## Summary of lattice parameter b, lattice parameter c and maximum zone-centre phonon frequency without LO shift for crystals of space group Fmm2

For 6 crystals of space group Fmm2, the lattice parameter b, lattice parameter c and maximum zone-centre phonon frequency without LO shift were calculated in the unnamed code with HSE06, and the table collects the results. The mean atomic mass followed directly from the chemical formula.

```
crystal       b (Å)   c (Å)  max. phonon at Γ, no LO shift (cm⁻¹)  mean atomic mass (u)
V3WSi2         8.10   8.080                                 509.4                  65.5
MgCu2SiSe2S2   7.88  10.647                                 482.5                  50.2
CdCu2SiSe2S2   7.97  10.694                                 479.6                  61.2
Zr3WSi2        8.84   9.179                                 393.8                  85.6
Co2Sn3Pb       9.02   8.917                                 215.2                 113.5
AlCu2Sn3       9.35   9.311                                 170.8                  85.0
```

For maximum zone-centre phonon frequency without LO shift, the extremes were V3WSi2 at 509.4 cm⁻¹ and AlCu2Sn3 at 170.8 cm⁻¹. Crystals with a larger lattice parameter b mostly had a lower maximum zone-centre phonon frequency without LO shift. This did not hold for V3WSi2 and MgCu2SiSe2S2. V3WSi2 had a larger lattice parameter b (8.10 Å, against 7.88 Å for MgCu2SiSe2S2), and yet its maximum zone-centre phonon frequency without LO shift was higher: 509.4 cm⁻¹ against 482.5 cm⁻¹.